Computed values of density of states near the Fermi level and maximum atomic spin moment for gadolinium-doped crystals

This table holds calculated density of states near the Fermi level and maximum atomic spin moment for 6 gadolinium-doped crystals. I ran the calculations in the unnamed code at the PBEsol level.

<table>
<tr><th>crystal</th><th>crystal structure</th><th>defect</th><th>DOS within 0.4 eV of the Fermi level (states/eV per atom)</th><th>max. spin moment of an atom (μB)</th></tr>
<tr><td>Rh</td><td>fcc</td><td>Gd-doped, cell of 27 atoms</td><td>1.38</td><td>6.8</td></tr>
<tr><td>Ta</td><td>bcc</td><td>Gd-doped, cell of 32 atoms</td><td>1.28</td><td>7.0</td></tr>
<tr><td>MoN</td><td>P6_3/mmc</td><td>Gd-doped, cell of 32 atoms</td><td>0.40</td><td>6.6</td></tr>
<tr><td>TiN</td><td>rock salt</td><td>Gd-doped, cell of 32 atoms</td><td>0.39</td><td>6.6</td></tr>
<tr><td>HfN</td><td>rock salt</td><td>Gd-doped, cell of 32 atoms</td><td>0.30</td><td>6.7</td></tr>
<tr><td>WSi2</td><td>I4/mmm</td><td>Gd-doped, cell of 27 atoms</td><td>0.21</td><td>6.9</td></tr>
</table>

The density of states near the Fermi level ranges from 0.21 states/eV per atom for Gd-doped WSi2 to 1.38 states/eV per atom for Gd-doped Rh. The density of states near the Fermi level and the maximum atomic spin moment do not appear to be related in any clear way here. A mean density of states near the Fermi level of 0.36 states/eV per atom is found for the 3 crystals that contain nitrogen, against 0.96 states/eV per atom for the remaining ones.